### Computed volumes per atom for a set of crystals of two elements

We calculated the volumes per atom of 10 crystals of two elements with PBE as implemented in the unnamed plane-wave code, and the values are collected in the table. The mean atomic mass in the table was obtained from the chemical formula and was not a result of the calculations.

| crystal | volume per atom (Å³) | mean atomic mass (u) |
|---|---|---|
| Mg3Hf (I4/mmm) | 22.2 | 62.85 |
| NaI (Pmma) | 38.5 | 74.95 |
| CsH3 (I4/mmm) | 18.4 | 33.98 |
| Ge5Sn (F-43m) | 33.5 | 80.31 |
| Hf3H2 (P-3m1) | 13.9 | 107.50 |
| Zn3O2 (R-3m) | 11.4 | 45.63 |
| Ru3N2 (P-3m1) | 11.1 | 66.24 |
| Ca2B3 (P-3m1) | 15.9 | 22.52 |
| AgCl (P6/mmm) | 22.7 | 71.66 |
| Ru3P (P6_3/mmc) | 13.4 | 83.55 |

No clear relation between the mean atomic mass and the volume per atom was found in this table. With 38.5 Å³, NaI showed the largest volume per atom of all entries. At the other end, the volume per atom of Ru3N2 was 11.1 Å³.